### Crystals of space group Fm-3m that contain chlorine compared by lattice parameter a and density

The following table collects calculated lattice parameter a and density for 10 crystals of space group Fm-3m that contain chlorine. We obtain them with MACE-MPA-0 in MACE 0.3.16. The calculations do not produce the mean atomic mass. It follows from the formula.

| crystal | a (Å) | density (g/cm³) | mean atomic mass (u) |
|---|---|---|---|
| Li6MgCl8 | 10.385 | 2.1 | 23.3 |
| Rb2TiCl6 | 10.284 | 2.6 | 47.9 |
| LiScAg2Cl6 | 9.796 | 3.4 | 48.0 |
| Rb2ZrCl6 | 10.514 | 2.7 | 52.8 |
| K2CuPbCl6 | 10.478 | 3.2 | 56.2 |
| Rb2InCuCl6 | 10.258 | 3.5 | 56.2 |
| Cs2AgPCl6 | 10.493 | 3.5 | 61.7 |
| Rb2HfCl6 | 10.459 | 3.3 | 62.5 |
| Cs2PtCl6 | 10.697 | 3.7 | 74.8 |
| CsTlCl3 | 11.343 | 4.0 | 88.7 |

As a rule, the lattice parameter a is larger where the mean atomic mass is higher. Compare Rb2HfCl6 with Rb2ZrCl6: the mean atomic mass is 62.5 u for Rb2HfCl6 and 52.8 u for Rb2ZrCl6, while the lattice parameter a is 10.459 Å and 10.514 Å. So the crystal with the higher mean atomic mass here has the smaller lattice parameter a. The results do not tell us whether each of these crystals can be made. Some are known only on paper.